This brief covers 9 films that contain zirconium. Their minimum direct gap and ionisation energy were calculated with HSE06@PBE, run in GPAW. Before the calculations, the structures were relaxed using PBEsol.

\begin{tabular}{lrrrr}
\hline
crystal & crystal structure & film & minimum direct gap (eV) & ionisation energy (eV) \\
\hline
Zr3Sn3Se2S10(110) & – & 8 Å, Se at the surface & 1.7 & 6.612 \\
ZrGeTe4(110) & Cmc2\_1 & 3.8 Å & 1.9 & 5.346 \\
ZrS2(001) & P2\_1/c & 12.4 Å & 2.2 & 5.928 \\
ZrSnS4(110) & Imma & 5.1 Å & 2.3 & 6.621 \\
ZrSO(001) & P2\_13 & 11.4 Å & 3.2 & 5.418 \\
ZrGeO4(010) & Cmmm & 6.7 Å & 3.7 & 8.842 \\
ZrSiN2F2(010) & – & 7 Å, F at the surface & 4.1 & 6.731 \\
Ba2ZrO4(001) & I4/mmm & 20.2 Å & 4.3 & 5.008 \\
ZrO2(001) & rutile & 4.8 Å & 4.4 & 5.901 \\
\hline
\end{tabular}

The highest ionisation energy belongs to ZrGeO4(010) and the lowest ionisation energy to Ba2ZrO4(001). The data show no evident relation between the ionisation energy and the minimum direct gap.